## Calculated surface energy, density of states near the Fermi level and work function of films with (11-20) faces that contain carbon

Using r2SCAN in GPAW 26.7.0, we calculate the surface energy, density of states near the Fermi level and work function for each of 21 films with (11-20) faces that contain carbon. The table shows the values.

```json
[
  {"crystal": "Ge5C(11-20)", "crystal structure": "P3m1", "film": "5.7 Å", "surface energy (J/m²)": 0.647, "DOS within 0.2 eV of the Fermi level (states/eV per atom)": 0.321, "work function (eV)": 4.77},
  {"crystal": "Si3Ge2SnC2(11-20)", "crystal structure": "P3m1", "film": "5.4 Å", "surface energy (J/m²)": 0.879, "DOS within 0.2 eV of the Fermi level (states/eV per atom)": 0.308, "work function (eV)": 4.82},
  {"crystal": "Si3Ge2C(11-20)", "crystal structure": "P3m1", "film": "5.5 Å", "surface energy (J/m²)": 0.892, "DOS within 0.2 eV of the Fermi level (states/eV per atom)": 0.346, "work function (eV)": 5.04},
  {"crystal": "Si2GeSnC2(11-20)", "crystal structure": "P3m1", "film": "5.2 Å", "surface energy (J/m²)": 1.036, "DOS within 0.2 eV of the Fermi level (states/eV per atom)": 0.295, "work function (eV)": 4.78},
  {"crystal": "Ta2CN(11-20)", "crystal structure": "P3m1", "film": "9.7 Å", "surface energy (J/m²)": 1.614, "DOS within 0.2 eV of the Fermi level (states/eV per atom)": 0.409, "work function (eV)": 3.86},
  {"crystal": "LiMoC2(11-20)", "crystal structure": "R-3m", "film": "4.6 Å", "surface energy (J/m²)": 1.620, "DOS within 0.2 eV of the Fermi level (states/eV per atom)": 0.479, "work function (eV)": 4.75},
  {"crystal": "TaAlSiC(11-20)", "crystal structure": "R3m", "film": "4.5 Å", "surface energy (J/m²)": 2.002, "DOS within 0.2 eV of the Fermi level (states/eV per atom)": 0.400, "work function (eV)": 4.13},
  {"crystal": "WSiC2(11-20)", "crystal structure": "R3m", "film": "4.6 Å", "surface energy (J/m²)": 2.038, "DOS within 0.2 eV of the Fermi level (states/eV per atom)": 0.426, "work function (eV)": 4.62},
  {"crystal": "TaSiC2(11-20)", "crystal structure": "R3m", "film": "4.8 Å", "surface energy (J/m²)": 2.045, "DOS within 0.2 eV of the Fermi level (states/eV per atom)": 0.247, "work function (eV)": 4.43},
  {"crystal": "WMoSi2C4(11-20)", "crystal structure": "P3m1", "film": "6.2 Å", "surface energy (J/m²)": 2.133, "DOS within 0.2 eV of the Fermi level (states/eV per atom)": 0.276, "work function (eV)": 4.72},
  {"crystal": "V2SiC(11-20)", "crystal structure": "R-3m", "film": "4.3 Å", "surface energy (J/m²)": 2.247, "DOS within 0.2 eV of the Fermi level (states/eV per atom)": 0.484, "work function (eV)": 3.93},
  {"crystal": "V2AsC(11-20)", "crystal structure": "P6_3/mmc", "film": "6.1 Å", "surface energy (J/m²)": 2.267, "DOS within 0.2 eV of the Fermi level (states/eV per atom)": 0.764, "work function (eV)": 4.57},
  {"crystal": "ZrVC2(11-20)", "crystal structure": "R-3m", "film": "6.2 Å", "surface energy (J/m²)": 2.779, "DOS within 0.2 eV of the Fermi level (states/eV per atom)": 0.396, "work function (eV)": 3.33},
  {"crystal": "TiMoC2(11-20)", "crystal structure": "R-3m", "film": "9.1 Å", "surface energy (J/m²)": 3.019, "DOS within 0.2 eV of the Fermi level (states/eV per atom)": 0.395, "work function (eV)": 3.97},
  {"crystal": "TaMoC2(11-20)", "crystal structure": "P-6m2", "film": "7.4 Å", "surface energy (J/m²)": 3.071, "DOS within 0.2 eV of the Fermi level (states/eV per atom)": 0.564, "work function (eV)": 4.19},
  {"crystal": "TiCrC2(11-20)", "crystal structure": "R-3m", "film": "4.4 Å", "surface energy (J/m²)": 3.091, "DOS within 0.2 eV of the Fermi level (states/eV per atom)": 0.515, "work function (eV)": 4.32},
  {"crystal": "Nb2C(11-20)", "crystal structure": "CdI2 type", "film": "4.7 Å", "surface energy (J/m²)": 3.109, "DOS within 0.2 eV of the Fermi level (states/eV per atom)": 0.795, "work function (eV)": 3.33},
  {"crystal": "NbVC(11-20)", "crystal structure": "P3m1", "film": "6.0 Å", "surface energy (J/m²)": 3.269, "DOS within 0.2 eV of the Fermi level (states/eV per atom)": 0.855, "work function (eV)": 3.33},
  {"crystal": "TaNbC(11-20)", "crystal structure": "P3m1", "film": "4.7 Å", "surface energy (J/m²)": 3.356, "DOS within 0.2 eV of the Fermi level (states/eV per atom)": 0.791, "work function (eV)": 3.46},
  {"crystal": "WMoC2(11-20)", "crystal structure": "P-6m2", "film": "8.7 Å", "surface energy (J/m²)": 3.744, "DOS within 0.2 eV of the Fermi level (states/eV per atom)": 0.404, "work function (eV)": 4.50},
  {"crystal": "Ta2C(11-20)", "crystal structure": "CdI2 type", "film": "6.2 Å", "surface energy (J/m²)": 3.776, "DOS within 0.2 eV of the Fermi level (states/eV per atom)": 0.875, "work function (eV)": 3.57}
]
```

In most cases, a higher surface energy goes with a smaller work function. The tendency does not hold for V2AsC(11-20) and Ta2CN(11-20). Although V2AsC(11-20) has the higher surface energy of the two, 2.267 J/m² against 1.614 J/m², its work function of 4.57 eV is larger than the 3.86 eV of Ta2CN(11-20). The surface energy of WMoC2(11-20) is 3.744 J/m² and that of Ta2C(11-20) is 3.776 J/m², almost the same, yet the work function differs clearly, 4.50 eV against 3.57 eV. The 3 crystals that contain niobium have a mean work function of 3.37 eV, the others one of 4.35 eV.